# Mean nearest-neighbour distance and surface energy of films that contain zirconium from calculation

We calculated the mean nearest-neighbour distance and surface energy of 11 films that contain zirconium with SevenNet-l3i5 as implemented in SevenNet, and the table that follows reports the values obtained.

```
crystal           crystal structure    film  mean nearest-neighbour distance (Å)  surface energy (J/m²)
ZrHfCN(11-20)                   R3m   4.9 Å                               2.1958                  2.927
ZrTiMo2C4(010)                 C2/m   6.2 Å                               2.0521                  2.381
ZrCo2Si2(100)                I4/mmm   5.6 Å                               2.3413                  2.173
ZrO2(001)                  P4_2/mnm   4.8 Å                               2.0278                  2.003
Zr2HfCN2(001)                  Immm  19.6 Å                               2.2563                  1.716
Zr2HfAl3Ni3(010)               Amm2  17.7 Å                               2.5471                  1.697
ZrTiN(010)                     Cmmm  15.4 Å                               2.1508                  1.469
Zr2HfN3(010)                   Immm   9.1 Å                               2.1963                  1.217
ZrSiC2(11-20)                   R3m   4.9 Å                               1.9407                  1.170
ZrTi2(11-20)                  P-6m2   9.4 Å                               2.7718                  1.141
Zr3O2(10-11)                   R-3c  11.5 Å                               2.2171                  0.658
```

In the present set, the mean nearest-neighbour distance varies without any clear dependence on the surface energy.